# Results for crystals that contain gallium: minimum direct gap and mean nearest-neighbour distance

Using CP2K 2026.2 at the LDA level, we obtain the minimum direct gap and mean nearest-neighbour distance of 13 crystals that contain gallium, listed in the table. The column for the mean atomic mass follows from each formula and needs no calculation.

```
crystal             minimum direct gap (eV)  mean nearest-neighbour distance (Å)  mean atomic mass (u)
AlGa5Sb6 (P31m)                        0.16                                 2.62                    92
AlGa3Sb4 (R3m)                         0.28                                 2.63                    90
Al2GaSbP2 (P3m1)                       0.63                                 2.39                    51
YAl2Ga2InAs6 (Cm)                      0.63                                 2.47                    71
YGa5N6 (P-3m1)                         0.67                                 2.14                    43
Sc4GaN5 (R-3m)                         1.21                                 2.19                    32
GaS (P-6m2)                            1.50                                 2.31                    51
AlGa2InS6 (Cm)                         1.54                                 2.31                    47
Cs2GaInSe4 (I-42m)                     1.77                                 2.71                    96
MgGaInO4 (R3m)                         2.22                                 1.98                    39
Ga2O3 (C2/m)                           2.27                                 1.86                    37
Ga3AlN4 (Cm)                           2.52                                 1.91                    37
AlGa2N3 (Imm2)                         2.61                                 1.89                    35
```

- Cs2GaInSe4 gives the largest mean nearest-neighbour distance, 2.71 Å. At the other end, Ga2O3 gives 1.86 Å.
- The mean atomic mass and the mean nearest-neighbour distance tend to move together: where the mean atomic mass is higher, the mean nearest-neighbour distance is usually larger too.
- Ga2O3 departs from this tendency. Its mean atomic mass is higher than that of Sc4GaN5 (37 u against 32 u), but its mean nearest-neighbour distance is smaller (1.86 Å against 2.19 Å).